We used the unnamed code with PBEsol to calculate the mean nearest-neighbour distance, band gap, formation energy and density of 10 crystals that contain bromine, and the table summarizes what came out.

| crystal | mean nearest-neighbour distance (Å) | band gap (eV) | formation energy (eV/atom) | density (g/cm³) |
|---|---|---|---|---|
| Na4Li2CdBr8 (I4/mmm) | 2.84 | 3.318 | -1.522 | 3.69 |
| Cs3Rb3IBr2Cl3 (Cmm2) | 3.47 | 4.110 | -1.876 | 4.14 |
| CaMnAsBr (Pmm2) | 2.68 | 0.000 | -0.642 | 4.42 |
| LiCuIBr (P3m1) | 2.50 | 1.724 | -0.931 | 4.46 |
| Cs2Pb2Br3Cl3 (P4mm) | 3.08 | 1.497 | -1.473 | 4.48 |
| CaTiAsBr (Pmm2) | 2.68 | 0.000 | -0.841 | 4.49 |
| Cs2InPBr6 (P4/mmm) | 2.90 | 0.000 | -1.132 | 4.52 |
| Sn2P2IBr (Cm) | 2.66 | 0.350 | -0.136 | 4.89 |
| CaHgBr3 (R3c) | 2.92 | 0.000 | -1.344 | 5.03 |
| GaAgBrN (R3m) | 2.16 | 0.000 | -0.210 | 6.66 |

Averaged over the 3 crystals that contain calcium, the band gap is 0.000 eV, whereas the remaining crystals average 1.571 eV. There is a general tendency for the density to be lower where the band gap is larger. Sn2P2IBr and CaMnAsBr run against this tendency. Although the band gap of Sn2P2IBr is larger, 0.350 eV as against 0.000 eV, its density (4.89 g/cm³) is higher than that of CaMnAsBr (4.42 g/cm³).